### Table of volume per atom, bulk modulus and Young's modulus for crystals of space group Imm2

Calculations with PBEsol in CP2K 2026.2 were carried out for 6 crystals of space group Imm2, and the resulting volume per atom, bulk modulus and Young's modulus are collected below.

```
crystal,volume per atom (Å³),bulk modulus (GPa),Young's modulus (GPa)
Cu2GeSe2S,20.62,72,76.69
AlIn2As2P,25.81,63,81.68
Cd2HgSeS2,26.47,57,43.82
Zn3Te2Se,26.60,54,64.67
AlIn2SbAs2,29.16,53,67.74
SiSn,29.51,51,71.00
```

Of the crystals listed, SiSn has the largest volume per atom, at 29.51 Å³, and Cu2GeSe2S the smallest, at 20.62 Å³. Sorting the table by volume per atom and by bulk modulus gives sequences that are exact reverses of each other. The 3 crystals that contain selenium have a mean volume per atom of 24.56 Å³, the others one of 28.16 Å³.